Each row is one of 8 sheets that contain chlorine. The band gap, electron affinity and ionisation energy come from calculations with HSE06@PBE. The program was GPAW 26.7.0. Before these calculations, each crystal structure had been relaxed with PBE+D3(BJ).

| crystal | form | band gap (eV) | electron affinity (eV) | ionisation energy (eV) |
|---|---|---|---|---|
| MgCl2 | 3 layers | 7.2 | 1.9 | 9.09 |
| ZrCl2 | single layer | 1.5 | 2.6 | 4.11 |
| YCl3 | single layer | 6.6 | 2.7 | 9.36 |
| AlAgCl4 | 4 layers | 4.5 | 3.2 | 7.67 |
| CdBiClO2 | single layer | 4.3 | 3.5 | 7.79 |
| CaCdCl4 | single layer | 5.5 | 3.6 | 9.02 |
| Re3Se4Cl | single layer | 1.8 | 4.9 | 6.71 |
| Al2PCl | 2 layers | 1.2 | 5.2 | 6.40 |

Crystals with a higher ionisation energy tend to have a larger band gap as well. The rule is not strict. YCl3 is an exception. Its ionisation energy is higher than that of MgCl2 (9.36 eV against 9.09 eV). Yet its band gap is smaller: 6.6 eV against 7.2 eV. Of all the crystals here, MgCl2 has the largest band gap: 7.2 eV. At the other end sits Al2PCl, with 1.2 eV.